Minimum direct gaps computed for crystals of two elements

For 7 crystals of two elements, the minimum direct gaps were calculated with optB86b-vdW in VASP and are given in the table. The crystal structures were relaxed with rev-vdW-DF2 before these calculations. The mean atomic mass is not a calculated result but follows from the formula.

```
crystal	mean atomic mass (u)	minimum direct gap (eV)
MoTe2 (P6_3/mmc)	117.0	1.0
ZrSe2 (CdI2 type)	83.1	1.0
GeSe (Pnma)	75.8	0.9
PbF4 (I4/mmm)	56.6	2.1
GeS (Pnma)	52.3	1.2
SiC (P6_3mc)	20.0	3.4
BN (R3m)	12.4	4.7
```

BN has the largest minimum direct gap of the table, 4.7 eV, and GeSe the smallest, 0.9 eV. Crystals with a higher mean atomic mass tend to have a smaller minimum direct gap. This does not hold for MoTe2 and GeSe. The mean atomic mass of MoTe2 is higher, 117.0 u against 75.8 u, while its minimum direct gap is larger, 1.0 eV against 0.9 eV.